# Band gaps of crystals that contain gallium

Below are band gaps for 16 crystals that contain gallium. These are calculated values, obtained with LDA in GPAW. Before these calculations, all structures had been relaxed with r2SCAN. Mean atomic mass comes from the chemical formula, not from the calculations.

| crystal | structure | band gap (eV) | mean atomic mass (u) |
|---|---|---|---|
| KGaSiO4 | P6_3 | 3.874 | 28.70 |
| ScAl3Ga4N8 | Pm | 2.858 | 32.30 |
| Al3Ga2InP6 | Pm | 1.353 | 43.42 |
| GaP | wurtzite | 1.294 | 50.35 |
| AlGaIn2P4 | Cm | 1.044 | 56.28 |
| GaCuO2 | R-3m | 0.957 | 41.32 |
| Al2GaP2N | Imm2 | 0.783 | 33.27 |
| Zn2GaCuTe4 | I-42m | 0.537 | 96.80 |
| Ga4In2As3P3 | Cm | 0.323 | 68.85 |
| Ga3InAs4 | P3m1 | 0.000 | 77.96 |
| Ga3BAs4 | P3m1 | 0.000 | 64.96 |
| Ga2TeS | Fmmm | 0.000 | 74.78 |
| Ga3Sb2As | I-4m2 | 0.000 | 87.94 |
| Zr10AlGaPb6 | P-31m | 0.000 | 125.12 |
| Be2AlGaIr4 | R-3m | 0.000 | 110.45 |
| Al3GaIn2Sb3As3 | Cm | 0.000 | 80.86 |

The band gap and the mean atomic mass tend to move in opposite directions in this table. Compare Zn2GaCuTe4 with Ga3BAs4. The band gap is 0.537 eV for Zn2GaCuTe4 and 0.000 eV for Ga3BAs4. The mean atomic mass is 96.80 u for Zn2GaCuTe4 and 64.96 u for Ga3BAs4, so Zn2GaCuTe4 has the higher mean atomic mass despite its larger band gap. Splitting the table, the 5 crystals that contain arsenic average 0.065 eV in band gap. The others average 1.155 eV.